### Calculated densities of states near the Fermi level of crystals that contain silicon

Calculations with r2SCAN in VASP give the densities of states near the Fermi level of 13 crystals that contain silicon, collected in the table. The crystal structures were relaxed beforehand with PBE. The mean atomic mass is not a calculated result but follows from the chemical formula.

| crystal | structure | mean atomic mass (u) | DOS within 0.2 eV of the Fermi level (states/eV per atom) |
|---|---|---|---|
| Si4GeSnC4 | Imm2 | 35 | 0.087 |
| IrRuSi4 | P4/mmm | 68 | 0.581 |
| SiGe4Sn3 | P-43m | 84 | 0.014 |
| Ni2SiGe | Pmm2 | 55 | 0.299 |
| Si4Ge3Pb3 | Imm2 | 95 | 0.184 |
| YRe2SiC | Cmcm | 100 | 0.425 |
| Ni2PtSi6 | P-3m1 | 53 | 0.287 |
| Ru4SiPb | P-6m2 | 107 | 1.069 |
| HfTi3Si4 | Pm | 54 | 0.269 |
| HfPtSi2 | Pmn2_1 | 107 | 0.280 |
| CoNi3Si4 | R3 | 43 | 0.264 |
| Ti4PdSi | P-6m2 | 54 | 0.843 |
| TiSiGe | Imm2 | 50 | 0.478 |

No consistent trend connects the density of states near the Fermi level with the mean atomic mass here. The highest density of states near the Fermi level belongs to Ru4SiPb (1.069 states/eV per atom), the lowest to SiGe4Sn3 (0.014 states/eV per atom). The mean density of states near the Fermi level is 0.212 states/eV per atom among the 5 crystals that contain germanium and 0.502 states/eV per atom among the others.